**On the longitudinal speed of sound, elastic constant C13 and c-axis thermal expansion coefficient at 300 K of crystals that contain nitrogen**

The following table contains the longitudinal speed of sound, elastic constant C13 and c-axis thermal expansion coefficient at 300 K of 6 crystals that contain nitrogen. These values were obtained by calculation with PBEsol, run in VASP.

\begin{tabular}{lrrr}
\hline
crystal & longitudinal speed of sound (km/s) & C13 (GPa) & c-axis thermal expansion coefficient at 300 K (×10⁻⁶/K) \\
\hline
B3AsN2 (I-4m2) & 10.9 & 134 & 3 \\
InBN2 (P-4m2) & 7.6 & 155 & 2 \\
Ta2VN3 (P-6m2) & 7.4 & 153 & 4 \\
InBPN (R3m) & 6.8 & 64 & 3 \\
Ga2PN (P3m1) & 6.2 & 59 & 3 \\
In2PN (R3m) & 4.8 & 56 & 4 \\
\hline
\end{tabular}

Crystals with a higher elastic constant C13 tended to have a higher longitudinal speed of sound as well. This tendency did not hold for InBN2 and B3AsN2. Although InBN2 had the higher elastic constant C13 (155 GPa against 134 GPa), its longitudinal speed of sound of 7.6 km/s was lower than the 10.9 km/s of B3AsN2. Of the crystals in the table, B3AsN2 had the highest longitudinal speed of sound, at 10.9 km/s, and In2PN the lowest, at 4.8 km/s. Averaged over the 3 crystals that contain phosphorus, the longitudinal speed of sound was 5.9 km/s, and over the remaining ones 8.6 km/s.